Calculated volume per atom, formation energy, density of states near the Fermi level and density of crystals of space group Pmmm

The table below lists the volume per atom, formation energy, density of states near the Fermi level and density of 13 crystals of space group Pmmm, as calculated with PBEsol in VASP.

| crystal | volume per atom (Å³) | formation energy (eV/atom) | DOS within 0.2 eV of the Fermi level (states/eV per atom) | density (g/cm³) |
|---|---|---|---|---|
| ZrTi2NbSi4 | 15.3 | −0.553 | 0.559 | 5.310 |
| AlCuAgPt | 14.2 | −0.379 | 0.373 | 11.518 |
| TiMoB4 | 8.5 | −0.765 | 0.335 | 6.112 |
| Ca2Sn5Pb | 26.3 | −0.446 | 0.367 | 6.947 |
| VNiPt | 12.7 | −0.446 | 0.802 | 13.317 |
| GaCuAgPt | 14.3 | −0.232 | 0.396 | 12.646 |
| Co3Ni2Ru | 10.9 | 0.093 | 1.313 | 10.012 |
| Al5Mo3 | 14.9 | −0.121 | 0.616 | 5.901 |
| ZrWSi2 | 15.8 | −0.219 | 0.553 | 8.728 |
| TiTaCu2 | 14.1 | 0.035 | 0.926 | 10.471 |
| CsKCa2Sb2 | 44.2 | −0.557 | 0.292 | 3.107 |
| Cu3Pd3Si2 | 12.8 | −0.322 | 0.533 | 9.182 |
| InCuAgPt | 15.7 | −0.169 | 0.384 | 12.699 |

With 1.313 states/eV per atom, Co3Ni2Ru shows the highest density of states near the Fermi level of the set, while CsKCa2Sb2, with 0.292 states/eV per atom, shows the lowest. The density of states near the Fermi level and the formation energy tend to increase together: where the density of states near the Fermi level is higher, the formation energy is mostly higher too. An exception is VNiPt compared with InCuAgPt: its density of states near the Fermi level is higher, 0.802 states/eV per atom against 0.384 states/eV per atom, yet its formation energy, −0.446 eV/atom, is lower than the −0.169 eV/atom of InCuAgPt. The same departure is seen for ZrTi2NbSi4 relative to AlCuAgPt: with 0.559 states/eV per atom against 0.373 states/eV per atom, ZrTi2NbSi4 has the higher density of states near the Fermi level, and yet its formation energy (−0.553 eV/atom) is lower than that of AlCuAgPt (−0.379 eV/atom). The series AlCuAgPt 0.373 states/eV per atom, GaCuAgPt 0.396 states/eV per atom, InCuAgPt 0.384 states/eV per atom differs only in one element, taken from successive rows of the same group, but the density of states near the Fermi level shows no monotonic trend along it.